### Calculated shear modulus and Debye temperature of crystals that contain scandium

Listed here are 11 crystals that contain scandium together with their shear modulus and Debye temperature, as calculated in Quantum ESPRESSO at the PBE level. The mean atomic mass column is derived from the formula, not from the calculations. Whether each of these crystals can actually be made is not settled by such calculations. Some are known only on paper.

```
crystal     structure  shear modulus (GPa)  elastic Debye temperature (K)  mean atomic mass (u)
ScPt3      Cu3Au type                94.70                          317.6                157.55
ScRu3C          Pm-3m               141.33                          554.7                 72.04
ScInN2         P4/mmm               109.79                          600.4                 46.95
ScGaIn2O6          R3                66.09                          480.2                 44.03
YSc2InN4       I4/mmm               113.26                          630.1                 43.71
Sc2InN3        I4/mmm               122.51                          668.2                 41.13
ScGaCu2O4       P-3m1                49.74                          449.4                 38.22
ScAlInN3         P3m1               115.32                          665.5                 38.13
ScAl2InN4         I-4                71.43                          574.5                 33.72
ScSi3      Cu3Au type                44.17                          476.8                 32.30
Sc2ZnN2F2       F-43m                37.51                          434.7                 31.61
```

The Debye temperature and the shear modulus tend to go up and down together across the table. ScPt3 does not follow this pattern: its shear modulus is higher than that of ScSi3 (94.70 GPa against 44.17 GPa), yet its Debye temperature is lower (317.6 K against 476.8 K). The highest shear modulus here belongs to ScRu3C (141.33 GPa), and the lowest to Sc2ZnN2F2 (37.51 GPa).